Computed work function and mean nearest-neighbour distance for a set of films that contain silicon

The following data cover 11 films that contain silicon. For each crystal they give the work function and mean nearest-neighbour distance, calculated with rev-vdW-DF2 in CP2K.

```
crystal          crystal structure                     film  work function (eV)  mean nearest-neighbour distance (Å)
Ti2SiGe(010)                     –   7 Å, Ge at the surface                4.32                                2.642
Ti4Si2GePb(010)                  –   7 Å, Pb at the surface                4.35                                2.649
NiSi2SbP2(010)                   –  11 Å, Sb at the surface                4.45                                2.332
TaWSi2Ge2(100)                   –   8 Å, Ge at the surface                4.51                                2.612
WSi2(001)                   I4/mmm                    7.8 Å                4.67                                2.572
MoSiGe(001)                      –   8 Å, Ge at the surface                4.77                                2.619
WSiGe(110)                    I4mm                    4.6 Å                4.77                                2.526
MoSiAs(001)                      –   8 Å, As at the surface                5.14                                2.635
NiSi2AsP2(010)                   –  11 Å, As at the surface                5.23                                2.286
Pt2Si(101)                  I4/mmm                    9.8 Å                5.28                                2.415
NiSi2P3(010)                     –   11 Å, P at the surface                5.70                                2.247
```

Where the mean nearest-neighbour distance is larger, the work function is usually smaller. One exception concerns MoSiAs(001) and NiSi2SbP2(010). Of the two, MoSiAs(001) has the larger mean nearest-neighbour distance, at 2.635 Å compared with 2.332 Å. Its work function of 5.14 eV is nevertheless larger than the 4.45 eV found for NiSi2SbP2(010). Crystals that contain germanium number 5 in this table. Their mean work function is 4.54 eV, compared with 5.08 eV for the others.